**Elastic constant C11, volume per atom and density of crystals of four elements**

For 12 crystals of four elements, elastic constant C11, volume per atom and density were calculated with PET-OMat-S using UPET and are tabulated below.

```
crystal      structure  C11 (GPa)  volume per atom (Å³)  density (g/cm³)
LaMgAlAu         F-43m      79.53                23.147             6.94
MnCrCd2Pt2         R3m     128.85                21.262             9.40
BaMoP2O8         P-3m1     150.06                15.219             3.85
Ba2NiB6O12         R-3     167.63                11.829             3.95
TiCoNiSi2        I-4m2     216.42                12.867             5.72
Fe2RuBiO6           R3     238.71                11.967             7.18
TaWSiC             R3m     271.75                13.637            12.33
Ti3Mo3SiGe2      P-62m     288.48                15.582             7.16
Al3NiRhRu         P4mm     291.96                13.065             7.28
LaCeB8C4        I4/mmm     307.92                 9.304             5.27
HfTi4C2N3          R3m     467.72                10.327             7.01
TiW3CN3           P3m1     579.21                10.309            13.16
```

Of all entries, TiW3CN3 has the highest elastic constant C11 and LaMgAlAu the lowest elastic constant C11, at 579.21 GPa and 79.53 GPa. On the whole, the elastic constant C11 is lower where the volume per atom is larger. Compared with Ba2NiB6O12, Ti3Mo3SiGe2 has the larger volume per atom (15.582 Å³ against 11.829 Å³), yet its elastic constant C11 of 288.48 GPa is higher than the 167.63 GPa of Ba2NiB6O12. Another exception: TaWSiC exceeds TiCoNiSi2 in volume per atom (13.637 Å³ against 12.867 Å³), while its elastic constant C11 of 271.75 GPa is higher than the 216.42 GPa of TiCoNiSi2. Averaged over the 4 crystals that contain carbon, the elastic constant C11 is 406.65 GPa. Over the others it is 195.20 GPa.